Below are elastic constant C12 and minimum optical phonon frequency of 9 crystals of space group Fm-3m. None of the values is measured. They were computed in GPAW with PBEsol. The formula determines the mean atomic mass. No calculation was involved.

| crystal | C12 (GPa) | min. optical phonon at Γ (cm⁻¹) | mean atomic mass (u) |
|---|---|---|---|
| Cs2SnCl6 | 8.4 | 47 | 66.36 |
| K3Sb | 12.6 | 62 | 59.76 |
| Na3Sb | 20.4 | 85 | 47.68 |
| Li3In | 22.7 | 203 | 33.91 |
| Li3Cd | 23.3 | 181 | 33.31 |
| Li3Hg | 26.4 | 171 | 55.35 |
| Li3Au | 36.1 | 175 | 54.45 |
| Cs2InAgF6 | 40.0 | 53 | 60.25 |
| Ba2TiNbO6 | 106.0 | 125 | 51.14 |

Li3In has the highest minimum optical phonon frequency in the table: 203 cm⁻¹. Cs2SnCl6 has the lowest: 47 cm⁻¹. The minimum optical phonon frequency and the mean atomic mass tend to move in opposite directions. Crystals with a higher minimum optical phonon frequency mostly have a lower mean atomic mass. The trend fails for Li3Hg and Na3Sb. By minimum optical phonon frequency, Li3Hg is ahead: 171 cm⁻¹ against 85 cm⁻¹. By mean atomic mass, the result is higher for Li3Hg: 55.35 u against 47.68 u.